### Computed electron affinity, ionisation energy and band gap for sheets that contain gallium

For this table we took 8 sheets that contain gallium and ran LDA calculations in GPAW to get their electron affinity, ionisation energy and band gap. All the crystal structures had been relaxed beforehand with PBE+D3(BJ), and those were the structures the calculations used.

```
crystal                              form  electron affinity (eV)  ionisation energy (eV)  band gap (eV)
GaAgBr4                      single layer                     5.0                   6.254           1.28
GaInSeS     turned 180°, Se over a hollow                     4.9                   5.845           0.92
LiGaCl4                          2 layers                     4.9                   7.942           3.04
Li3AlGa2S6                       3 layers                     4.9                   6.787           1.92
AlGaIn2Se6                   single layer                     4.6                   5.619           1.04
GaS                              4 layers                     4.3                   5.902           1.59
GaSe                 parallel, Se over Se                     4.1                   5.577           1.49
Ga5InTe6                     single layer                     3.6                   4.980           1.37
```

There was a rough trend: a higher ionisation energy tended to come with a larger electron affinity. Take LiGaCl4 and GaAgBr4. LiGaCl4 had a higher ionisation energy (7.942 eV vs. 6.254 eV) but a smaller electron affinity (4.9 eV vs. 5.0 eV), which went against the trend. When we split the table, the 3 crystals that contain indium averaged an ionisation energy of 5.481 eV and the rest one of 6.492 eV. The highest ionisation energy in the table belonged to LiGaCl4 (7.942 eV), and the lowest ionisation energy belonged to Ga5InTe6 (4.980 eV).